For 12 crystals with the zinc-blende structure, we calculated the lattice parameter a and density with PBE+D3(BJ) in CP2K 2026.2, and the results are listed in the table.

| crystal | a (Å) | density (g/cm³) |
|---|---|---|
| MgS | 5.67 | 2.055 |
| GaS | 5.84 | 3.400 |
| BN | 3.61 | 3.505 |
| AlSb | 6.16 | 4.227 |
| CuCl | 5.35 | 4.298 |
| GaAs | 5.70 | 5.186 |
| AgS | 5.63 | 5.203 |
| CdSe | 6.14 | 5.481 |
| ZnTe | 6.11 | 5.620 |
| AgI | 6.52 | 5.631 |
| CuI | 6.04 | 5.730 |
| GaN | 4.54 | 5.956 |

Knowing the density of a crystal here tells you little about its lattice parameter a.